For each of 11 films with (100) faces, the table gives the work function, mean nearest-neighbour distance and surface energy as calculated with PBEsol in the unnamed plane-wave code.

| crystal | crystal structure | film | work function (eV) | mean nearest-neighbour distance (Å) | surface energy (J/m²) |
|---|---|---|---|---|---|
| InSnBi(100) | I4mm | 9.0 Å | 4.00 | 3.21 | 0.464 |
| La5As4P(100) | Immm | 6.5 Å | 3.34 | 2.97 | 1.306 |
| Hf2Si(100) | I4/mcm | 9.8 Å | 3.09 | 2.68 | 2.833 |
| La2Ni2Sn(100) | P4/mbm | 7.5 Å | 2.62 | 2.61 | 1.226 |
| SrRu2As2(100) | I4/mmm | 6.2 Å | 4.01 | 2.56 | 1.569 |
| Cu2SiTe3(100) | Imm2 | 8.4 Å | 4.82 | 2.51 | 0.333 |
| Ta2Ni3(100) | P4/nmm | 4.7 Å | 4.33 | 2.49 | 3.220 |
| TiSi(100) | Pnma | 9.7 Å | 3.01 | 2.44 | 2.605 |
| NiPdGe2(100) | Pmn2_1 | 3.5 Å | 4.87 | 2.44 | 1.296 |
| PtSi(100) | Pnma | 13.9 Å | 5.06 | 2.39 | 1.738 |
| Sr2Cu3O5(100) | Cmmm | 5.8 Å | 3.96 | 1.99 | 0.966 |

Ta2Ni3(100) has the highest surface energy in the table, 3.220 J/m². The lowest is that of Cu2SiTe3(100), 0.333 J/m². No clear relation between surface energy and mean nearest-neighbour distance appears in this table.